### Crystals of space group P4_2/mnm: calculated density and lattice parameter a

Calculations with GFN1-xTB in tblite 0.8.0 give the density and lattice parameter a listed below for 6 crystals of space group P4_2/mnm. The mean atomic mass is not a result of the calculations, but follows directly from the formula.

| crystal | density (g/cm³) | a (Å) | mean atomic mass (u) |
|---|---|---|---|
| WS2 | 7.4 | 6.0089 | 82.65 |
| InP | 4.3 | 7.2849 | 72.90 |
| Ge | 4.4 | 5.6736 | 72.63 |
| AlAs | 3.7 | 6.7987 | 50.95 |
| BeSe | 4.1 | 6.2676 | 43.99 |
| AlP | 2.1 | 6.7622 | 28.98 |

The table shows a tendency for the mean atomic mass to be higher in crystals whose density is higher. The tendency does not hold for every pair. For Ge, the density is higher than for InP (4.4 g/cm³ and 4.3 g/cm³), but the mean atomic mass is lower (72.63 u and 72.90 u). That InP is less dense than Ge while having heavier atoms is explained by the space they take up: the volume per atom is 28.33 Å³ for InP and 27.17 Å³ for Ge. Of all crystals listed, WS2 has the highest density (7.4 g/cm³), while AlP has the lowest (2.1 g/cm³).